# On the formation energy and band gap of crystals that contain scandium

Using SIESTA 5.4.2 with LDA, we computed formation energy and band gap for 12 crystals that contain scandium. The values follow.

| crystal | structure | formation energy (eV/atom) | band gap (eV) |
|---|---|---|---|
| ScInSi2O7 | C2 | −3.06 | 3.58 |
| ScNbSiGeO8 | I-4m2 | −2.98 | 3.10 |
| ScBN2 | R3m | −1.26 | 2.43 |
| ScAlInN3 | P3m1 | −1.42 | 1.58 |
| Sc5InN6 | C2/m | −2.17 | 0.24 |
| YSc4InN6 | Cmmm | −2.06 | 0.17 |
| YSc2AlN4 | C2/m | −2.16 | 0.15 |
| Sc3NiC4 | Immm | −0.57 | 0.00 |
| ScSn3As4 | Pm-3m | −0.37 | 0.00 |
| NaScZn4As4 | P2/m | −0.44 | 0.00 |
| ScBN2 | P4/mmm | −0.54 | 0.00 |
| Sc2Te3 | R-3m | −1.24 | 0.00 |

A larger band gap mostly goes with a lower formation energy. One case against the tendency is ScBN2 (R3m) versus YSc2AlN4: band gap 2.43 eV against 0.15 eV, but formation energy −1.26 eV/atom against −2.16 eV/atom, so the formation energy of ScBN2 (R3m) is higher.